# Mean nearest-neighbour distance, density and density of states near the Fermi level across crystals that contain niobium

What follows are the calculated mean nearest-neighbour distance, density and density of states near the Fermi level of 14 crystals that contain niobium. The method was WC, and the program was Quantum ESPRESSO. No calculation was needed for the mean atomic mass. The chemical formula fixes it.

| crystal | structure | mean atomic mass (u) | mean nearest-neighbour distance (Å) | density (g/cm³) | DOS within 0.2 eV of the Fermi level (states/eV per atom) |
|---|---|---|---|---|---|
| NbN | WC type | 53.46 | 2.221 | 8.28 | 0.125 |
| ZrNbN2 | P-6m2 | 53.04 | 2.220 | 7.92 | 0.379 |
| TaNb2 | cubic Laves | 122.25 | 2.838 | 11.15 | 0.783 |
| NbMoSi4 | P4/mmm | 50.20 | 2.634 | 5.96 | 0.248 |
| NbGa3 | I4/mmm | 75.52 | 2.670 | 8.10 | 0.161 |
| NbWSiC | P3m1 | 79.21 | 2.305 | 10.04 | 0.669 |
| Nb4CN3 | P4/mmm | 53.21 | 2.195 | 8.26 | 0.447 |
| NbRh | P4/mmm | 97.91 | 2.776 | 10.54 | 0.816 |
| ZrNbPb2O6 | P4/mmm | 69.45 | 2.201 | 8.38 | 0.326 |
| NbCrN2 | Pmm2 | 43.23 | 2.102 | 7.68 | 0.457 |
| SrNbO3 | cubic perovskite | 45.70 | 2.179 | 5.82 | 0.236 |
| TaNbMo2C2 | P3m1 | 81.63 | 2.132 | 10.41 | 0.358 |
| NbAl3 | I4/mmm | 43.46 | 2.704 | 4.60 | 0.134 |
| TaNbN | P4/nmm | 95.95 | 2.209 | 12.33 | 0.552 |

The density and the density of states near the Fermi level mostly move together. A higher density usually comes with a higher density of states near the Fermi level. NbN and NbMoSi4 break the pattern. The density of NbN, 8.28 g/cm³, is higher than the 5.96 g/cm³ of NbMoSi4. Even so, its density of states near the Fermi level is lower: 0.125 states/eV per atom against 0.248 states/eV per atom. Split the table in two. The 3 crystals that contain tantalum average 0.564 states/eV per atom in density of states near the Fermi level, and the remaining ones average 0.363 states/eV per atom. Take NbGa3 and Nb4CN3. Their density is almost equal, at 8.10 g/cm³ and 8.26 g/cm³. Yet the density of states near the Fermi level is 0.161 states/eV per atom for one and 0.447 states/eV per atom for the other.